Computed minimum direct gaps for a set of crystals that contain calcium

Using LAK calculations run in VASP, the minimum direct gaps were determined for 19 crystals that contain calcium. The results are shown below. All structures entering these calculations had previously been relaxed with r2SCAN. Unlike the other columns, the mean atomic mass does not come from the calculations. It is fixed by the formula of each crystal.

| crystal | structure | minimum direct gap (eV) | mean atomic mass (u) |
|---|---|---|---|
| Ca3MgC4N8 | R-3m | 4.5 | 19.0 |
| CaCN2 | R-3m | 4.6 | 20.0 |
| CaC2 | I4/mmm | 2.9 | 21.4 |
| CaSO4 | Cmcm | 7.4 | 22.7 |
| CaTiMoO6 | P312 | 3.2 | 31.1 |
| CaZn2O3 | P3m1 | 1.4 | 36.5 |
| CaCl2 | Pnnm | 6.1 | 37.0 |
| CaZn5O6 | P3m1 | 1.4 | 38.6 |
| SrCa3Zn2N4 | Amm2 | 1.3 | 39.5 |
| BaCaZrTiO6 | P4mm | 2.7 | 41.2 |
| Ca6P3Br2Cl | P31m | 2.6 | 44.1 |
| Ca3SiSe | P3m1 | 1.3 | 45.5 |
| BaCaZr2O6 | P4/mmm | 4.3 | 45.6 |
| CaIn2O4 | spinel | 2.8 | 47.7 |
| BaCaSn2O6 | P4/mmm | 2.5 | 51.1 |
| Ca2TaBiO6 | P2_1/c | 0.5 | 56.6 |
| Sr2Ca2As2O | Cmm2 | 1.9 | 60.2 |
| Ca6Bi3Br2Cl | P31m | 1.3 | 88.6 |
| CaPt | P2_13 | 0.3 | 117.6 |

In these crystals, a larger minimum direct gap generally goes along with a lower mean atomic mass. The trend does not hold for every pair. For BaCaZr2O6 the minimum direct gap is 4.3 eV, larger than the 1.4 eV of CaZn2O3, but the mean atomic mass of BaCaZr2O6 is 45.6 u, which is higher than the 36.5 u found for CaZn2O3. Taking the 3 crystals that contain zinc as one group, their mean minimum direct gap comes to 1.4 eV, against 3.1 eV for all other crystals in the table. Of the crystals listed, CaSO4 has the largest minimum direct gap (7.4 eV), while the smallest minimum direct gap belongs to CaPt (0.3 eV).